# Calculated Poisson's ratio and transverse speed of sound of crystals that contain tungsten

Using the unnamed code with PBEsol, I obtained Poisson's ratio and transverse speed of sound for 10 crystals that contain tungsten. These are listed in the table.

| crystal | structure | Poisson's ratio | transverse speed of sound (km/s) |
|---|---|---|---|
| NbW2Si6 | Fmmm | 0.19 | 4.490 |
| V2WCN2 | P3m1 | 0.20 | 5.200 |
| Ta2W3C5 | P-6m2 | 0.24 | 3.901 |
| ZrWN2 | P-3m1 | 0.26 | 3.997 |
| W4C3 | Cmmm | 0.27 | 3.569 |
| Ta2WMoN4 | Amm2 | 0.27 | 3.840 |
| Ta3Al2W3 | R32 | 0.30 | 2.619 |
| Zr2WN3 | P-3m1 | 0.31 | 3.604 |
| Nb3W5 | Im-3m | 0.32 | 2.719 |
| NiW3 | Cu3Au type | 0.36 | 2.279 |

The largest value of Poisson's ratio in this set, 0.36, is that of NiW3. The smallest, 0.19, is that of NbW2Si6. Sorting by transverse speed of sound shows a tendency: the crystals with a higher transverse speed of sound mostly have a lower Poisson's ratio. V2WCN2 and NbW2Si6 are an exception. V2WCN2 has the higher transverse speed of sound (5.200 km/s against 4.490 km/s). Yet its Poisson's ratio is higher, at 0.20 against 0.19. The mean Poisson's ratio is 0.24 for the 3 crystals that contain carbon and 0.29 for those that do not.